# Electron affinity, ionisation energy and band gap of films that contain gallium

We use SIESTA 5.4.2 with vdW-DF-C09 to calculate the electron affinity, ionisation energy and band gap of 10 films that contain gallium. The table shows the results. For the geometry, we rely on a prior relaxation with PBEsol.

| crystal | crystal structure | film | electron affinity (eV) | ionisation energy (eV) | band gap (eV) |
|---|---|---|---|---|---|
| GaInO3(0001) | R-3 | 18.8 Å | 4.651 | 6.3 | 1.68 |
| AlGa5N6(10-10) | P31m | 4.8 Å | 4.177 | 5.6 | 1.43 |
| Ga2PN(11-20) | P3m1 | 5.3 Å | 4.287 | 5.3 | 1.06 |
| GaP(110) | zinc blende | 13.5 Å | 4.322 | 5.2 | 0.86 |
| GaAs(11-20) | wurtzite | 8.0 Å | 3.715 | 5.2 | 1.46 |
| GaIn2As3(010) | Cc | 6.3 Å | 4.658 | 5.0 | 0.33 |
| AlGa2SbAs2(100) | Pmn2_1 | 8.2 Å | 3.981 | 4.9 | 0.91 |
| GaIn2AsP2(010) | Imm2 | 18.4 Å | 3.992 | 4.9 | 0.88 |
| GaInSbN(11-20) | P3m1 | 3.9 Å | 3.442 | 4.9 | 1.41 |
| Ba3GaN3(0001) | P6_3/m | 5.7 Å | 1.279 | 2.2 | 0.92 |

At 6.3 eV, the ionisation energy of GaInO3(0001) is the highest ionisation energy in the table. The lowest ionisation energy belongs to Ba3GaN3(0001), with 2.2 eV. Crystals with a higher ionisation energy tend to have a larger electron affinity as well. Compared with GaIn2As3(010), AlGa5N6(10-10) goes against the trend. It has a higher ionisation energy, 5.6 eV instead of 5.0 eV, and still its electron affinity of 4.177 eV is smaller than the 4.658 eV of GaIn2As3(010).